For 12 crystals that contain sulfur I computed maximum zone-centre phonon frequency without LO shift, mean nearest-neighbour distance, density and minimum optical phonon frequency at the MACE-MPA-0 level in MACE 0.3.16. The table gives the values.

| crystal | structure | max. phonon at Γ, no LO shift (cm⁻¹) | mean nearest-neighbour distance (Å) | density (g/cm³) | min. optical phonon at Γ (cm⁻¹) |
|---|---|---|---|---|---|
| Mg4Se3S5 | P1 | 440 | 2.3518 | 3.05 | 33.9 |
| In2Se2S | P-6m2 | 333 | 2.6709 | 5.14 | -121.7 |
| Zr2HfWS8 | C2/m | 327 | 2.4947 | 5.05 | -29.7 |
| TiSn3Se2S6 | Cm | 303 | 2.5355 | 4.37 | 46.9 |
| Zn5SeS4 | R3m | 312 | 2.3670 | 4.25 | 43.3 |
| VCuSO2 | P4/mmm | 598 | 2.1180 | 4.24 | -209.4 |
| Sr2IrS2O2 | Imm2 | 578 | 2.2790 | 5.79 | -72.0 |
| Zr2HfGeS8 | P-4m2 | 324 | 2.5064 | 4.63 | -39.7 |
| CaBeSeS | P3m1 | 494 | 2.3711 | 2.77 | 68.5 |
| Pb2Sb2Te3S2 | Cm | 239 | 2.8199 | 6.04 | -117.1 |
| Mg3Cd3SeS5 | P3m1 | 361 | 2.5225 | 3.53 | 27.1 |
| Ge4TeSeS2 | I-4m2 | 178 | 2.7239 | 5.15 | -112.5 |

In most cases a higher maximum zone-centre phonon frequency without LO shift goes along with a smaller mean nearest-neighbour distance. An exception is Mg3Cd3SeS5: its maximum zone-centre phonon frequency without LO shift (361 cm⁻¹) is higher than that of Zn5SeS4 (312 cm⁻¹), yet its mean nearest-neighbour distance (2.5225 Å) is larger than that of Zn5SeS4 (2.3670 Å). The largest value of mean nearest-neighbour distance in this set, 2.8199 Å, is that of Pb2Sb2Te3S2. The smallest, 2.1180 Å, is that of VCuSO2.

A negative entry in the table of phonon frequencies marks an imaginary frequency. I take it as a sign that the structure is unstable in the form I computed.